### Minimum direct gap and mean nearest-neighbour distance across films with (001) faces

We report minimum direct gap and mean nearest-neighbour distance of 13 films with (001) faces, all computed with r2SCAN using VASP 6.6.1.

| crystal | crystal structure | film | minimum direct gap (eV) | mean nearest-neighbour distance (Å) |
|---|---|---|---|---|
| BaCl2(001) | Pnma | 4.7 Å | 6.5 | 3.04 |
| CaSe(001) | rock salt | 5.9 Å | 2.9 | 2.92 |
| PbS(001) | rock salt | 14.8 Å | 1.1 | 2.84 |
| CdSb(001) | Pbca | 8.5 Å | 1.1 | 2.81 |
| AgCl(001) | rock salt | 10.9 Å | 2.7 | 2.74 |
| BaO(001) | rock salt | 8.2 Å | 2.6 | 2.69 |
| CdO(001) | rock salt | 7.1 Å | 1.6 | 2.35 |
| MgZnO2(001) | I4_1/amd | 10.6 Å | 3.5 | 2.10 |
| SnO2(001) | Pbcn | 5.3 Å | 1.4 | 2.00 |
| HfO2(001) | P4_2/mnm | 9.6 Å | 4.6 | 1.97 |
| MgF2(001) | Pa-3 | 7.4 Å | 6.5 | 1.93 |
| HfTiO4(001) | C2/m | 12.9 Å | 3.7 | 1.90 |
| GeSnO4(001) | I4_1/a | 8.0 Å | 2.0 | 1.83 |

Here the mean nearest-neighbour distance does not follow the minimum direct gap in any evident way.